### Maximum zone-centre phonon frequency without LO shift and lattice parameter b across crystals of space group Pmc2_1 that contain germanium

The table below lists the calculated maximum zone-centre phonon frequency without LO shift and lattice parameter b of 7 crystals of space group Pmc2_1 that contain germanium. All values were obtained with PBEsol in the unnamed plane-wave code.

```
crystal	max. phonon at Γ, no LO shift (cm⁻¹)	b (Å)
PtIrSiGe	400	6.0828
TiGeO4	910	8.5700
PdPtSiGe	354	6.0890
NiIrGe2	274	5.9691
NiPdSiGe	358	5.9124
Th2SiGe	271	5.8608
Pt2SiGe	383	6.0120
```

- Of all the entries, TiGeO4 shows the highest maximum zone-centre phonon frequency without LO shift and Th2SiGe the lowest: 910 cm⁻¹ against 271 cm⁻¹.
- Read row by row, the table suggests that the lattice parameter b mostly follows the maximum zone-centre phonon frequency without LO shift upward.
- The trend fails for Pt2SiGe against PdPtSiGe: Pt2SiGe leads in maximum zone-centre phonon frequency without LO shift (383 cm⁻¹ against 354 cm⁻¹), but its lattice parameter b is smaller (6.0120 Å against 6.0890 Å).